Below are the defect formation energy and outward shift of the neighbours of 11 point defects in crystals that contain germanium. The calculations used PET-OMat-S as implemented in UPET 0.3.1.

```
crystal    crystal structure                                                                 defect  defect formation energy (eV)  mean outward shift of neighbours (Å)
SiGe                    P3m1            Si-on-Ge antisite (next to 3 Ge and 1 Si), cell of 32 atoms                          -0.1                                   0.0
Si3Ge3C2                P3m1            Si-on-Ge antisite (next to 1 Ge and 3 Si), cell of 32 atoms                          -0.2                                   0.0
Si11Ge3                   Cm                             Ge vacancy (site 3 of 3), cell of 55 atoms                           3.4                                  -0.4
GeSn2Te2S               P3m1                             Sn vacancy (3-fold site), cell of 23 atoms                           0.6                                   0.3
Si5GeSn2                Cmm2                                    Sn-on-Ge antisite, cell of 32 atoms                           0.4                                   0.1
W3MoSi7Ge                 Pm                             Si vacancy (site 2 of 7), cell of 23 atoms                           2.2                                   0.0
Ge3Sn                  P-4m2                                           Sn vacancy, cell of 31 atoms                           2.0                                  -0.5
Ti2SiGe                 P2/m  Si vacancy, +1.5% biaxial strain in the (001) plane, cell of 23 atoms                           2.0                                   0.0
SiGe5Sn2                 R3m                      Si-on-Ge antisite (site 2 of 5), cell of 32 atoms                           0.1                                   0.0
Si4Ge3Sn                P3m1                            Si vacancy (next to 4 Si), cell of 31 atoms                           3.2                                  -0.1
Mg2GeSnO6                 R3                                           Ge vacancy, cell of 39 atoms                          10.6                                   0.2
```

The defect formation energy ranges from -0.2 eV for the Si-on-Ge antisite in Si3Ge3C2 to 10.6 eV for the Ge vacancy in Mg2GeSnO6. Sorting the rows by outward shift of the neighbours leaves the defect formation energy without any recognisable pattern. The mean defect formation energy is 1.4 eV among the 8 crystals that contain silicon and 4.4 eV among the rest.

Only neutral defects are considered. Their energies assume that atoms are exchanged with the pure elements.